## Crystals that contain nitrogen: maximum zone-centre phonon frequency without LO shift, elastic constant C33 and density

Below are 8 crystals that contain nitrogen, each with its maximum zone-centre phonon frequency without LO shift, elastic constant C33 and density as calculated with MACE-MPA-0 in MACE 0.3.16.

```
crystal            max. phonon at Γ, no LO shift (cm⁻¹)  C33 (GPa)  density (g/cm³)
Zr6NbN7 (R-3m)                                      478      385.1            7.266
Ti3NbN4 (P4/mmm)                                    522      553.8            6.126
ZrVN2 (P-6m2)                                       552      447.5            6.818
Zr2HfCN2 (I4/mmm)                                   554      516.8            9.055
ZrHf7N8 (P-6m2)                                     587      528.8           12.841
Sn3N4 (P31c)                                        698      181.1            5.659
Al3Ga2AsN4 (R3m)                                    741      160.0            4.372
HfSi5N8 (I-4)                                       916      281.2            4.796
```

The elastic constant C33 ranges from 160.0 GPa for Al3Ga2AsN4 up to 553.8 GPa for Ti3NbN4. Crystals with a higher elastic constant C33 mostly have a higher density too. Compare Ti3NbN4 and Zr6NbN7. The elastic constant C33 of Ti3NbN4 is higher, 553.8 GPa against 385.1 GPa, but its density is lower: 6.126 g/cm³ against 7.266 g/cm³. Averaged over the 4 crystals that contain zirconium, the elastic constant C33 is 469.5 GPa. Over the remaining ones it is 294.0 GPa.